Below are 15 films with (010) faces with their surface energy and mean nearest-neighbour distance. Every value comes from a PET-OMat-S+D3(BJ) calculation in UPET.

\begin{tabular}{lrrrr}
\hline
crystal & crystal structure & film & surface energy (J/m²) & mean nearest-neighbour distance (Å) \\
\hline
NbGaO4(010) & Cmmm & 6.7 Å & 0.45 & 1.946 \\
LiTaO3(010) & Cmcm & 7.5 Å & 2.93 & 1.882 \\
ZnSb(010) & Pbca & 3.9 Å & 0.53 & 2.577 \\
GaAlN2(010) & Cm & 6.3 Å & 2.37 & 1.849 \\
CeRhAs(010) & Pnma & 6.5 Å & 1.61 & 2.520 \\
ZnCd2Hg3Te3S3(010) & Cm & 13.0 Å & 0.32 & 2.525 \\
GaIn2SbAs2(010) & Cm & 8.6 Å & 0.61 & 2.565 \\
Al2InSbAs2(010) & Imm2 & 4.2 Å & 0.66 & 2.509 \\
Ga3As2P(010) & Imm2 & 12.0 Å & 0.83 & 2.392 \\
Zn2Hg3Te4Se(010) & Cm & 6.7 Å & 0.34 & 2.622 \\
Li3Al2GaO6(010) & C2/m & 8.5 Å & 2.38 & 1.891 \\
Ge2SiN4(010) & P2\_1/m & 7.6 Å & 2.49 & 1.745 \\
AlB3As2P2(010) & Cm & 3.4 Å & 0.97 & 1.959 \\
In2CuAuO4(010) & C2/m & 5.0 Å & 1.14 & 1.974 \\
MgSiN2(010) & Pna2\_1 & 16.2 Å & 2.44 & 1.805 \\
\hline
\end{tabular}

As a rule, though not without exceptions, a larger mean nearest-neighbour distance goes with a lower surface energy in this table. Compare CeRhAs(010) with NbGaO4(010): a larger mean nearest-neighbour distance for CeRhAs(010) (2.520 Å against 1.946 Å) comes with a higher surface energy (1.61 J/m² against 0.45 J/m²). Of all entries, LiTaO3(010) shows the highest surface energy and ZnCd2Hg3Te3S3(010) the lowest surface energy.